Table of minimum direct gap and lattice parameter a for crystals of space group Pmm2 that contain nitrogen

Values of minimum direct gap and lattice parameter a are given for 6 crystals of space group Pmm2 that contain nitrogen. They were obtained from PBEsol calculations run in SIESTA 5.4.2. Whether each of these crystals can actually be made is not determined by such calculations, and some are known only on paper.

| crystal | minimum direct gap (eV) | a (Å) |
|---|---|---|
| Al7GaN8 | 3.1 | 3.11 |
| Sc7GaN8 | 2.3 | 3.40 |
| YScAl2N4 | 0.8 | 3.07 |
| AlGa3P3N | 0.6 | 3.69 |
| TaNb3N4 | 0.6 | 2.89 |
| YSc2InN4 | 0.6 | 3.28 |

Within this set, the minimum direct gap gives no useful indication of the lattice parameter a.